The following table gives the density, density of states near the Fermi level and formation energy of 8 crystals of space group Cmcm. Every value in it was calculated with r2SCAN+rVV10 in the unnamed code.

| crystal | density (g/cm³) | DOS within 0.2 eV of the Fermi level (states/eV per atom) | formation energy (eV/atom) |
|---|---|---|---|
| SrPdS2O | 4.96 | 0.408 | -1.21 |
| SrCuSO | 4.44 | 0.174 | -1.60 |
| ScZnCu | 6.09 | 0.513 | -0.34 |
| Ge2Te | 5.44 | 0.110 | 0.00 |
| SrCuSeO | 5.11 | 0.216 | -1.47 |
| ZrCu | 7.46 | 0.876 | -0.14 |
| ZrAg | 8.42 | 0.865 | 0.01 |
| CuO2 | 5.61 | 0.652 | -0.16 |

I find the highest density of states near the Fermi level for ZrCu, at 0.876 states/eV per atom, and the lowest for Ge2Te, at 0.110 states/eV per atom. Where the density of states near the Fermi level is higher, the density is mostly higher as well. I would point to SrPdS2O and Ge2Te as a case that goes against this. Although SrPdS2O has the higher density of states near the Fermi level (0.408 states/eV per atom, compared with 0.110 states/eV per atom), its density (4.96 g/cm³) is lower than that of Ge2Te (5.44 g/cm³). The mean density of states near the Fermi level is 0.266 states/eV per atom for the 3 crystals that contain strontium and 0.603 states/eV per atom for all others.